## Crystals of space group I4/mmm and their density of states near the Fermi level and degree of spin polarisation near the Fermi level

The table holds 14 crystals of space group I4/mmm. It lists their density of states near the Fermi level and degree of spin polarisation near the Fermi level. FLEUR was used to compute these with PW91. The structures used here come from a relaxation with PBEsol. Unlike the other values, the mean atomic mass is not computed. It comes from the formula alone.

| crystal | DOS within 0.2 eV of the Fermi level (states/eV per atom) | degree of spin polarisation (%) | mean atomic mass (u) |
|---|---|---|---|
| TiAu2 | 0.6 | 40 | 147.3 |
| HoRu2Ge2 | 4.0 | 86 | 102.5 |
| NiCu2Ru | 1.1 | 51 | 71.7 |
| Co4Rh | 1.3 | 41 | 67.7 |
| VPt3 | 0.9 | 30 | 159.0 |
| Fe4CoNi3 | 0.9 | 27 | 57.3 |
| InCo2Ni | 1.3 | 73 | 72.8 |
| FeNi3 | 1.0 | 67 | 58.0 |
| Pr2CuO4 | 2.8 | 98 | 58.5 |
| SrFePbBi | 1.0 | 33 | 139.9 |
| NdNi2Si2 | 3.3 | 75 | 63.6 |
| CrNi3 | 0.9 | 37 | 57.0 |
| Co4Ir | 1.3 | 29 | 85.6 |
| VPd3 | 0.8 | 29 | 92.6 |

Of all crystals here, Pr2CuO4 has the highest degree of spin polarisation near the Fermi level. Its value is 98 %. The lowest degree of spin polarisation near the Fermi level is that of Fe4CoNi3, at 27 %. The degree of spin polarisation near the Fermi level mostly grows with the density of states near the Fermi level. A few crystals may break this pattern. Co4Ir and TiAu2 go against this tendency. Co4Ir has the higher density of states near the Fermi level, 1.3 states/eV per atom against 0.6 states/eV per atom. Yet its degree of spin polarisation near the Fermi level is lower, 29 % against 40 %.